The electron affinity, surface energy and band gap of films that contain gallium, calculated

Listed below are 16 films that contain gallium with their electron affinity, surface energy and band gap. All values were calculated with r2SCAN+D3(BJ)-ATM, using the unnamed code.

| crystal | crystal structure | film | electron affinity (eV) | surface energy (J/m²) | band gap (eV) |
|---|---|---|---|---|---|
| Al2GaInN4(100) | I-4 | 6.8 Å | 4.6 | 3.1 | 0.44 |
| AlGa4InN6(010) | Cm | 4.9 Å | 4.3 | 2.1 | 1.60 |
| NbGaO4(001) | P2/c | 9.9 Å | 4.2 | 1.6 | 3.06 |
| AlGaCu2O4(11-20) | P-3m1 | 5.9 Å | 3.5 | 1.4 | 1.32 |
| GaCuO2(10-10) | P6_3/mmc | 7.9 Å | 4.0 | 1.1 | 0.93 |
| AlGa3As2P2(010) | Cm | 5.9 Å | 4.9 | 1.0 | 0.62 |
| AlGaInP3(11-20) | P3m1 | 7.9 Å | 4.0 | 0.9 | 1.66 |
| Ga2BSbAs2(11-20) | P3m1 | 5.8 Å | 4.9 | 0.9 | 0.23 |
| GaIn4P5(11-20) | R3m | 6.1 Å | 4.6 | 0.9 | 0.88 |
| Ga2SbP(11-20) | R3m | 6.2 Å | 4.8 | 0.7 | 0.32 |
| AlGaIn4As6(010) | Cm | 18.9 Å | 4.1 | 0.7 | 0.94 |
| AlGa2As3(100) | Imm2 | 4.0 Å | 3.6 | 0.7 | 2.00 |
| Ga2SbAs(11-20) | P3m1 | 6.3 Å | 4.5 | 0.6 | 0.71 |
| Ga2InAs3(100) | Imm2 | 4.1 Å | 3.5 | 0.6 | 1.88 |
| GaCuS2(100) | Pmn2_1 | 7.5 Å | 3.9 | 0.5 | 1.57 |
| SrAlGaSe4(100) | P4/nbm | 15.3 Å | 3.8 | 0.4 | 2.50 |

Taking the 3 crystals that contain antimony, the electron affinity averages 4.7 eV, against 4.1 eV for the remainder. Broadly, as the electron affinity rises here, the band gap falls. Not every pair follows the tendency. NbGaO4(001) has a larger electron affinity than AlGaCu2O4(11-20) (4.2 eV and 3.5 eV), but its band gap is larger (3.06 eV and 1.32 eV). The same holds for AlGa4InN6(010) compared with GaCuO2(10-10). The electron affinity of AlGa4InN6(010), 4.3 eV, is larger than the 4.0 eV of GaCuO2(10-10), yet its band gap, 1.60 eV, is larger than 0.93 eV.